Here 9 crystals that contain fluorine are listed with maximum zone-centre phonon frequency without LO shift and minimum optical phonon frequency. These values were calculated in MACE with MACE-MPA-0. The column of mean atomic mass needs no calculation. The formula fixes it.

\begin{tabular}{lrrrr}
\hline
crystal & structure & max. phonon at Γ, no LO shift (cm⁻¹) & mean atomic mass (u) & min. optical phonon at Γ (cm⁻¹) \\
\hline
BaGeF6 & R-3m & 583.90 & 40.49 & 27 \\
MgCdNF & P3m1 & 542.11 & 42.43 & 66 \\
LiInNi2F8 & I422 & 490.41 & 32.59 & -113 \\
Mg3CoF8 & Cmmm & 486.38 & 23.65 & 97 \\
LiCr2InF8 & I422 & 474.62 & 31.48 & -71 \\
CoNiF4 & Cmmm & 447.19 & 32.27 & 66 \\
CrCoCl2F2 & Cmmm & 361.01 & 36.64 & 107 \\
TiF2 & fluorite & 323.94 & 28.62 & 215 \\
CaF2 & fluorite & 287.89 & 26.02 & 210 \\
\hline
\end{tabular}

Of the crystals in the table, TiF2 has the highest minimum optical phonon frequency, at 215 cm⁻¹. The lowest minimum optical phonon frequency belongs to LiInNi2F8, at -113 cm⁻¹. The minimum optical phonon frequency and the maximum zone-centre phonon frequency without LO shift tend to move in opposite directions in this table. The tendency fails for MgCdNF and LiCr2InF8. The minimum optical phonon frequency is 66 cm⁻¹ for MgCdNF and -71 cm⁻¹ for LiCr2InF8. The maximum zone-centre phonon frequency without LO shift is 542.11 cm⁻¹ for MgCdNF and 474.62 cm⁻¹ for LiCr2InF8, so that of MgCdNF is higher. In this table, a phonon frequency below zero is an imaginary frequency. The structure in this form is then not stable.